The 11 crystals that contain carbon in the table below are compared by their transverse speed of sound and elastic constant C13. Every entry is a calculated value, obtained with PET-OMAD-S as implemented in UPET 0.3.1.

```
crystal,structure,transverse speed of sound (km/s),C13 (GPa)
TaNbC2,P3m1,3.6,218
TaW5CN5,P3m1,1.4,182
Hf3CN2,P-3m1,3.5,162
Zr3CN2,P-3m1,4.5,150
Ta3V2WC6,P-6,3.3,149
HfVMoC2,R3m,3.2,143
HfTi2C2N,P-3m1,4.6,141
NbAlC2,P-6m2,4.2,102
Cd3Pb3B2C2,P-6m2,1.6,52
Sc3C2I,P-3m1,3.9,43
Ca4CCl4,I4/mmm,3.2,40
```

In this table, the elastic constant C13 and the transverse speed of sound show no clear relation to each other. Although their elastic constants C13 are almost equal (143 GPa for HfVMoC2, 141 GPa for HfTi2C2N), the two differ markedly in transverse speed of sound, at 3.2 km/s and 4.6 km/s. A mean elastic constant C13 of 183 GPa is found for the 3 entries that contain tantalum, compared with 104 GPa for the rest. Of all the entries, TaNbC2 shows the highest elastic constant C13 and Ca4CCl4 the lowest: 218 GPa against 40 GPa.